For 8 crystals of space group Cmmm that contain tellurium, the formation energies listed in the table are results of calculations carried out with Quantum ESPRESSO at the PBEsol level. The mean atomic mass given in the table is not a calculated result but follows directly from the chemical formula.

| crystal | formation energy (eV/atom) | mean atomic mass (u) |
|---|---|---|
| W2TeS6O3 | -0.45 | 61.3 |
| Ga2Tl2Te3Se | -0.37 | 126.2 |
| SiTeO4 | -1.57 | 36.6 |
| CdSn2Pb3Te6 | -0.32 | 144.8 |
| SnTeO4 | -1.23 | 51.7 |
| NbCrTe4 | -0.11 | 109.2 |
| GeTeO4 | -1.16 | 44.0 |
| MoTeO4 | -1.27 | 47.9 |

Taken together, the entries show the formation energy growing with the mean atomic mass in most cases, so that a higher mean atomic mass mostly goes with a higher formation energy. One departure from the trend concerns Ga2Tl2Te3Se and NbCrTe4. Although the mean atomic mass of Ga2Tl2Te3Se is higher, at 126.2 u compared with 109.2 u, its formation energy is lower, -0.37 eV/atom against -0.11 eV/atom. At one end of the range of formation energies stands NbCrTe4 with -0.11 eV/atom, at the other SiTeO4 with -1.57 eV/atom.

Calculations of this kind do not show whether all of these crystals can be made, and some of them exist only on paper.